Values of formation energies were computed with PBE in VASP for 16 crystals that contain phosphorus. They are listed below. The mean atomic mass depends only on the formula and is therefore not a calculated result.

| crystal | mean atomic mass (u) | formation energy (eV/atom) |
|---|---|---|
| CdFeCoSb2P6O24 (R3) | 29.7 | -1.817 |
| Li3LaAsP (P3m1) | 44.3 | -1.030 |
| TbCo2P2 (P4/nmm) | 67.7 | -1.023 |
| NdErFe12P7 (P-6) | 57.1 | -0.704 |
| Rb2PbPBr (Cmmm) | 97.8 | -0.582 |
| Al8SbP7 (R3m) | 34.7 | -0.535 |
| Lu2Mn3B2P4 (Cmmm) | 60.0 | -0.530 |
| Na2LiInP2 (P-4m2) | 38.3 | -0.484 |
| MgZnSi2P4 (P2_1) | 33.7 | -0.371 |
| Ga8As7P (Cm) | 69.6 | -0.354 |
| ScGa2BP4 (Pm) | 39.9 | -0.298 |
| AlIn3As3P (Pm) | 78.4 | -0.296 |
| Zn2SiGeP4 (I-4) | 44.4 | -0.275 |
| Al5GaAs2P4 (Cm) | 39.9 | -0.261 |
| TlFe2P (Pnma) | 86.8 | 0.103 |
| Si2GeP4 (P2_1/m) | 36.1 | 0.134 |

The formation energy ranges from -1.817 eV/atom for CdFeCoSb2P6O24 to 0.134 eV/atom for Si2GeP4. Comparing the mean atomic mass with the formation energy for these crystals gives no clear relation.